This table brings together 8 sheets that contain tellurium and reports their band gap and electron affinity, which we compute with PBEsol+D3 in GPAW. The structures we use had previously been relaxed with a different method, r2SCAN+D3(BJ).

| crystal | form | band gap (eV) | electron affinity (eV) |
|---|---|---|---|
| GaIn5Te3Se3 | single layer | 1.437 | 4.18 |
| In2Te5 | 2 layers | 0.902 | 4.07 |
| Bi2Sb2Te5Se | 3 layers | 0.294 | 4.68 |
| In2TeSe | 2 layers | 0.782 | 4.44 |
| Sb4Te5Se | 2 layers | 0.338 | 4.51 |
| BiSbTeSe2 | single layer | 0.829 | 4.59 |
| GaTe | single layer | 1.487 | 3.55 |
| Sn3TeSe8 | 2 layers | 0.244 | 5.27 |

On the whole, the band gap falls as the electron affinity rises: where the electron affinity is larger, the band gap is mostly smaller. GaIn5Te3Se3 and In2Te5 run against this trend: GaIn5Te3Se3 has the larger electron affinity (4.18 eV against 4.07 eV), yet its band gap is larger, 1.437 eV against 0.902 eV.